Computed values for arsenic interstitials: maximum shift of a host atom and defect formation energy

Calculated with MACE-MPA-0+D3(BJ) in MACE 0.3.16, the maximum shift of a host atom and defect formation energy of 6 arsenic interstitials are set out below.

```
crystal,crystal structure,defect,max. shift of a host atom (Å),defect formation energy (eV)
GaAlAs2,P-4m2,"As interstitial, cell of 33 atoms",1.0,2.89
In2AsP,R3m,"As interstitial, cell of 29 atoms",1.2,2.11
Ag3AsS3,R3c,"As interstitial, cell of 29 atoms",1.5,0.84
GaIn2As3,I-4m2,"As interstitial, cell of 31 atoms",1.1,2.28
In4As3P,P-43m,"As interstitial, cell of 33 atoms",1.2,2.07
GaInAs2,P-4m2,"As interstitial, cell of 25 atoms",1.3,2.21
```

Where the maximum shift of a host atom is larger, the defect formation energy is generally lower. Compare the As interstitial in GaInAs2 with the As interstitial in In4As3P: the maximum shift of a host atom is 1.3 Å for the As interstitial in GaInAs2 and 1.2 Å for the As interstitial in In4As3P, so larger for the As interstitial in GaInAs2, whereas the defect formation energy of the As interstitial in GaInAs2, 2.21 eV, is higher than that of the As interstitial in In4As3P, 2.07 eV. For the 3 crystals that contain gallium, the defect formation energy averages 2.46 eV. The remaining entries average 1.67 eV.

The defects are neutral, and their energies are for atoms exchanged with the pure elements.